# Point defects in crystals that contain tin: distance to the site's neighbours and change in volume per atom

For 8 point defects in crystals that contain tin I computed the distance to the site's neighbours and change in volume per atom with GFN1-xTB in tblite, and the results are collected in the table below.

| crystal | crystal structure | defect | mean distance to neighbours (Å) | change in volume (%) |
|---|---|---|---|---|
| GeSn | P3m1 | 25% In, +1% biaxial strain in the (0001) plane | 2.75 | 0.160 |
| SiGe2Sn | P3m1 | Sb-doped, +2% biaxial strain in the (0001) plane, cell of 36 atoms | 2.63 | -0.331 |
| SiGeSn | P3m1 | Sb-doped, cell of 24 atoms | 2.62 | -0.684 |
| Si3Sn | C2/m | 12.5% Ga | 2.57 | -2.049 |
| Si5Ge6Sn | P-4m2 | 20% Al | 2.51 | 1.607 |
| Si4Ge7Sn | Cm | 8.33% P | 2.50 | -0.363 |
| Si7SnC8 | F-43m | 3.12% As | 2.27 | 1.917 |
| Si2Ge3Sn | I-4m2 | 6.67% C | 2.04 | -4.834 |

There is no obvious connection between the change in volume per atom and the distance to the site's neighbours across these crystals. Of all the entries, Si7SnC8 with 3.12% As shows the largest change in volume per atom (1.917 %) and Si2Ge3Sn with 6.67% C the smallest (-4.834 %).